Results for crystals that contain zirconium: densities of states near the Fermi level

For 6 crystals that contain zirconium we calculated the densities of states near the Fermi level with PBE in GPAW 26.7.0, and the results are in the table below. These calculations start from structures that had already been relaxed with r2SCAN. Unlike the other columns, the mean atomic mass needs no calculation beyond the formula.

| crystal | structure | DOS within 0.2 eV of the Fermi level (states/eV per atom) | mean atomic mass (u) |
|---|---|---|---|
| ZrAl3 | I4/mmm | 0.27 | 43 |
| ZrTiSi2 | Pmc2_1 | 0.31 | 49 |
| Zr3VC4 | Pm-3m | 0.35 | 47 |
| ZrMoN2 | P-6m2 | 0.40 | 54 |
| ScZrInC | P-6m2 | 0.61 | 66 |
| ZrTaV2Si4 | Pmm2 | 0.68 | 61 |

ZrTaV2Si4 comes out with the highest density of states near the Fermi level, at 0.68 states/eV per atom, while ZrAl3 has the lowest density of states near the Fermi level, at 0.27 states/eV per atom. There is a rough trend that the mean atomic mass is higher where the density of states near the Fermi level is higher. Zr3VC4 and ZrTiSi2 go the other way. Although the density of states near the Fermi level of Zr3VC4 (0.35 states/eV per atom) is higher than that of ZrTiSi2 (0.31 states/eV per atom), the mean atomic mass of Zr3VC4 (47 u) is lower than that of ZrTiSi2 (49 u).